## Band gap, density, effective electron mass and mean nearest-neighbour distance in a set of crystals of two elements

The following table gives the band gap, density, effective electron mass and mean nearest-neighbour distance for 9 crystals of two elements. The values are results of TPSS calculations run in VASP.

```
crystal	structure	band gap (eV)	density (g/cm³)	electron mass (mₑ)	mean nearest-neighbour distance (Å)
Sn3N4	I-43d	0.32	6.604	0.1	2.0789
Cu2O	Pn-3m	0.52	6.033	0.9	1.8562
SnO2	rutile	0.97	6.743	0.2	2.0780
FeS2	Pnnm	1.02	4.886	1.6	2.2300
BAs	zinc blende	1.19	5.120	0.3	2.0824
HfS2	Pca2_1	1.22	6.820	0.9	2.5244
BN	zinc blende	4.45	3.460	0.4	1.5698
SiO2	C222_1	5.89	2.069	0.6	1.6163
SiO2	P6_222	5.94	2.379	0.5	1.6200
```

Among the entries, FeS2 has the largest effective electron mass, at 1.6 mₑ, and Sn3N4 has the smallest effective electron mass, at 0.1 mₑ. The effective electron mass and the band gap do not appear to be related in any systematic way for these crystals.